## A table of crystals that contain caesium with their minimum direct gaps

The table lists 7 crystals that contain caesium with their minimum direct gaps, calculated with WC in Quantum ESPRESSO. The structures used here had first been relaxed with PBE. The mean atomic mass needs no calculation beyond the formula itself.

<table>
<tr><th>crystal</th><th>minimum direct gap (eV)</th><th>mean atomic mass (u)</th></tr>
<tr><td>Cs2Pt (P6_3/mmc)</td><td>1.67</td><td>154</td></tr>
<tr><td>Cs3BiSbI9 (P3m1)</td><td>1.78</td><td>134</td></tr>
<tr><td>Cs3Sb2Br9 (P-3m1)</td><td>1.96</td><td>97</td></tr>
<tr><td>Cs2HF (R-3m)</td><td>3.37</td><td>71</td></tr>
<tr><td>CsRbSnCl6 (F-43m)</td><td>2.53</td><td>61</td></tr>
<tr><td>CsRbTiCl6 (F-43m)</td><td>2.22</td><td>53</td></tr>
<tr><td>Cs2Al2SO3 (R-3m)</td><td>3.39</td><td>50</td></tr>
</table>

A larger minimum direct gap tends to go with a lower mean atomic mass in this table. Cs2HF and CsRbTiCl6 go against this tendency: Cs2HF has the larger minimum direct gap (3.37 eV against 2.22 eV), yet its mean atomic mass, 71 u, is higher than that of CsRbTiCl6, 53 u.

Calculations of this kind do not show whether all of these crystals can be made. Some of them exist only on paper.